**Calculated onset of strong absorption and minimum direct gap for crystals that contain oxygen**

Listed are 8 crystals that contain oxygen with their onset of strong absorption and minimum direct gap, as calculated in VASP 6.6.1 with HSE06. The mean atomic mass was not calculated but followed from the formula.

| crystal | structure | onset of absorption above 10 per μm (eV) | mean atomic mass (u) | minimum direct gap (eV) |
|---|---|---|---|---|
| VAuO3 | R-3 | 2.5 | 59.2 | 1.58 |
| W3MoO12 | I4mm | 2.7 | 52.5 | 1.47 |
| GeSiO3 | cubic perovskite | 3.8 | 29.7 | 3.51 |
| Ba2TaBiO6 | C2/m | 4.3 | 76.1 | 3.60 |
| SiGe6O8 | F-43m | 4.4 | 39.5 | 3.68 |
| Ba2HfTiO6 | P4/mmm | 4.6 | 59.7 | 3.45 |
| Ba2HfTiO6 | Fm-3m | 4.7 | 59.7 | 4.00 |
| Li3NbO4 | I-43m | 6.2 | 22.2 | 5.65 |

Where the onset of strong absorption was higher, the minimum direct gap was mostly larger too. Against this tendency, Ba2HfTiO6 (P4/mmm) had a higher onset of strong absorption than Ba2TaBiO6 (4.6 eV and 4.3 eV) but a smaller minimum direct gap (3.45 eV and 3.60 eV). The highest onset of strong absorption was found for Li3NbO4, at 6.2 eV. The lowest onset of strong absorption was that of VAuO3, at 2.5 eV.